# Minimum direct gap, density, effective hole mass and effective electron mass of crystals that contain phosphorus

Listed here are 10 crystals that contain phosphorus with their minimum direct gap, density, effective hole mass and effective electron mass, as calculated with r2SCAN in GPAW 26.7.0. I cannot tell from these calculations whether every one of these crystals can be made. Some are known only on paper.

| crystal | minimum direct gap (eV) | density (g/cm³) | hole mass (mₑ) | electron mass (mₑ) |
|---|---|---|---|---|
| AlIn2As2P (Imm2) | 1.1 | 4.8 | 0.2 | 0.080 |
| AlP (wurtzite) | 2.9 | 2.3 | 0.5 | 0.321 |
| Al3As2P (P3m1) | 2.7 | 3.3 | 0.3 | 0.322 |
| CaZn2P2 (P-3m1) | 1.4 | 4.1 | 0.2 | 0.333 |
| In3As2P (I-4m2) | 0.4 | 5.3 | 0.1 | 0.027 |
| Al4In2P5N (Cm) | 0.3 | 3.5 | 0.3 | 0.172 |
| NaPCO (R3m) | 3.5 | 1.6 | 1.3 | 1.460 |
| AlInP2 (P3m1) | 2.0 | 3.7 | 0.3 | 0.359 |
| CsNa2P (Heusler) | 1.5 | 3.2 | 0.4 | 0.351 |
| AlGa3P4 (P-43m) | 2.0 | 3.6 | 0.3 | 0.319 |

On the whole, the effective hole mass is larger where the minimum direct gap is larger. Compare CaZn2P2 and Al4In2P5N. Although the minimum direct gap of CaZn2P2 (1.4 eV) is larger than that of Al4In2P5N (0.3 eV), the effective hole mass of CaZn2P2 (0.2 mₑ) is smaller than that of Al4In2P5N (0.3 mₑ). I also find the tendency broken by Al3As2P and CsNa2P. The minimum direct gap of Al3As2P is larger, 2.7 eV compared with 1.5 eV for CsNa2P, but its effective hole mass is smaller, at 0.3 mₑ against 0.4 mₑ. Taking only the 4 crystals that contain indium, I get a mean minimum direct gap of 1.0 eV. For the rest the mean is 2.3 eV.